This table holds densities of states near the Fermi level for 13 crystals that contain niobium. The calculations used PBE as implemented in SIESTA. Geometries were taken from an earlier relaxation with PBEsol. The column with mean atomic mass needs no calculation. The formula fixes it.

| crystal | mean atomic mass (u) | DOS within 0.2 eV of the Fermi level (states/eV per atom) |
|---|---|---|
| NbW2Mo2 (Fmmm) | 130.5 | 0.49 |
| NbMo3 (P4/mmm) | 95.2 | 0.50 |
| ScNbGa2Sb2 (Amm2) | 86.8 | 0.34 |
| Ta2NbSiC2 (P-3m1) | 84.5 | 0.50 |
| NbCoRu (Imma) | 84.3 | 1.35 |
| Hf2NbN3 (Immm) | 82.0 | 0.31 |
| Nb2RuC (P6_3/mmc) | 74.7 | 0.62 |
| Ba2NbBiO6 (P4/mmm) | 67.3 | 0.12 |
| Zr2HfNb2N5 (Cm) | 61.7 | 0.31 |
| NbPS (Immm) | 52.0 | 0.60 |
| NbCrMo2N4 (P-6m2) | 49.1 | 0.46 |
| NbRuO4 (Cmmm) | 43.0 | 0.65 |
| Ti3Nb2N5 (I4/mmm) | 39.9 | 0.39 |

In density of states near the Fermi level, Ba2NbBiO6 sits at the bottom with 0.12 states/eV per atom. NbCoRu sits at the top with 1.35 states/eV per atom. Knowing the mean atomic mass of a crystal here does not tell much about its density of states near the Fermi level.

Not all of these crystals may be possible to make. Some are known only from calculations.